### Computed density, formation energy and mean nearest-neighbour distance of crystals of space group Pm

The values of density, formation energy and mean nearest-neighbour distance in the table come from rVV10 calculations in the unnamed plane-wave code on 14 crystals of space group Pm. Unlike the other columns, the mean atomic mass depends only on the formula.

```
crystal     density (g/cm³)  formation energy (eV/atom)  mean atomic mass (u)  mean nearest-neighbour distance (Å)
Zr2NbCN2              6.628                      -0.972                    53                               2.2092
Mo3SnTe8              7.070                      -0.052                   119                               2.8261
VMo3Te8               7.198                      -0.191                   113                               2.7588
Al4B4AsN7             2.673                      -0.778                    20                               1.6046
Ge4TeSeSO             4.716                      -0.419                    68                               2.3736
NbMoSeS3              5.084                      -0.978                    61                               2.4742
ZrTiS6                3.389                      -1.247                    41                               2.3226
Ge4Te2SeS             5.033                      -0.184                    82                               2.6105
NbW2CN2              11.993                      -0.399                    83                               2.0656
CdSn5O6               6.041                      -1.262                    67                               2.1625
SnPbTeSe              6.784                      -0.423                   133                               3.0517
HfTiIr2Si4            9.890                      -0.387                    90                               2.4434
ZrW3Te8               8.411                      -0.130                   139                               2.8094
MgGeSn2O4             4.715                      -1.626                    50                               2.0670
```

The formation energy ranges from -1.626 eV/atom for MgGeSn2O4 to -0.052 eV/atom for Mo3SnTe8. Crystals with a higher mean atomic mass mostly have a higher formation energy as well. One exception involves SnPbTeSe and Ge4Te2SeS. The mean atomic mass of SnPbTeSe is higher (133 u against 82 u), but its formation energy is lower (-0.423 eV/atom against -0.184 eV/atom). Averaged over the 6 crystals that contain tellurium, the formation energy comes to -0.233 eV/atom, against -0.956 eV/atom for the rest.